Each row is one of 8 crystals of space group R3m. The columns give the mean nearest-neighbour distance and longitudinal speed of sound. These are calculated values (PET-MAD-S 1.6, UPET).

| crystal | mean nearest-neighbour distance (Å) | longitudinal speed of sound (km/s) |
|---|---|---|
| Cs2SnBr3Cl3 | 2.81 | 2.1 |
| CaSnNCl | 2.48 | 3.5 |
| Zn6CdTe4Se3 | 2.55 | 3.8 |
| CuAg3Ge4P4S4 | 2.26 | 4.8 |
| Ga5As4P | 2.42 | 4.9 |
| Si9GeSn6 | 2.46 | 5.0 |
| AlAuN2 | 1.95 | 5.1 |
| ZrTi2MoN4 | 2.15 | 7.7 |

ZrTi2MoN4 has the highest longitudinal speed of sound in the table, with 7.7 km/s. Cs2SnBr3Cl3 has the lowest longitudinal speed of sound, with 2.1 km/s. Crystals with a larger mean nearest-neighbour distance tend to have a lower longitudinal speed of sound. The trend is not strict. For Si9GeSn6 the mean nearest-neighbour distance is 2.46 Å, for CuAg3Ge4P4S4 it is 2.26 Å. So Si9GeSn6 has the larger mean nearest-neighbour distance. But the longitudinal speed of sound of Si9GeSn6 (5.0 km/s) is higher than that of CuAg3Ge4P4S4 (4.8 km/s). 3 crystals in the table contain tin. Their mean longitudinal speed of sound is 3.5 km/s. For the others, the mean is 5.3 km/s.